# Computed maximum atomic spin moment and density of states near the Fermi level for crystals that contain tantalum

Listed here are 11 crystals that contain tantalum together with their maximum atomic spin moment and density of states near the Fermi level, which were computed with PBEsol using Quantum ESPRESSO.

| crystal | structure | max. spin moment of an atom (μB) | DOS within 0.2 eV of the Fermi level (states/eV per atom) |
|---|---|---|---|
| TaCrS4 | Cmmm | 2.20 | 0.41 |
| TaNbCrN3 | Imm2 | 2.11 | 0.56 |
| TaCrWN3 | P-6 | 1.83 | 0.46 |
| Ta4Fe2IrOs | R-3m | 1.77 | 0.84 |
| TaFe2 | cubic Laves | 1.43 | 1.29 |
| TaCoAgRu | Pmmm | 0.80 | 0.65 |
| TaCo6SiGe | P-6 | 0.72 | 1.09 |
| Ca2TaRuO6 | P4/mmm | 0.57 | 0.27 |
| Ta2Nb2CrN5 | P-6m2 | 0.35 | 0.30 |
| Ti2Ta3N5 | P-6m2 | 0.25 | 0.44 |
| TaVSe5 | I4mm | 0.11 | 0.66 |

At one end of the range stands TaCrS4, whose maximum atomic spin moment of 2.20 μB is the largest in the table, and at the other end TaVSe5, with 0.11 μB. No consistent pattern links the density of states near the Fermi level to the maximum atomic spin moment among the crystals listed. The 4 crystals that contain chromium have a mean maximum atomic spin moment of 1.62 μB, while the remaining ones average 0.81 μB.